For 7 crystals that contain titanium, the minimum optical phonon frequency, elastic constant C33 and volume per atom were calculated with SevenNet-l3i5, using SevenNet 0.13.0. The results are collected in the table that follows.

```
crystal	structure	min. optical phonon at Γ (cm⁻¹)	C33 (GPa)	volume per atom (Å³)
TiTaSiC	R3m	158.70	269.5	13.355
ZrHf2TiN4	I-4m2	125.14	503.7	11.416
TiIn3O6	R3	102.63	150.1	12.792
TiCr4CN4	P3m1	97.86	811.4	8.598
TiTaO4	I-4m2	97.77	112.4	12.634
TiCo6SiGe5	P-6m2	39.41	371.1	12.770
Mg2HfTiO6	P4/mmm	-297.84	343.3	12.410
```

Of all the entries, TiCr4CN4 shows the highest elastic constant C33 and TiTaO4 the lowest: 811.4 GPa against 112.4 GPa. Where the elastic constant C33 is higher, the volume per atom is generally smaller. The trend fails for TiTaSiC against TiTaO4: TiTaSiC leads in elastic constant C33 (269.5 GPa against 112.4 GPa), but its volume per atom is larger (13.355 Å³ against 12.634 Å³). Averaged over the 3 crystals that contain oxygen, the elastic constant C33 is 201.9 GPa. For the remainder, the average is 488.9 GPa.

Negative numbers in this table of phonon frequencies represent imaginary frequencies. Their appearance tells us that the structure is not stable as it stands.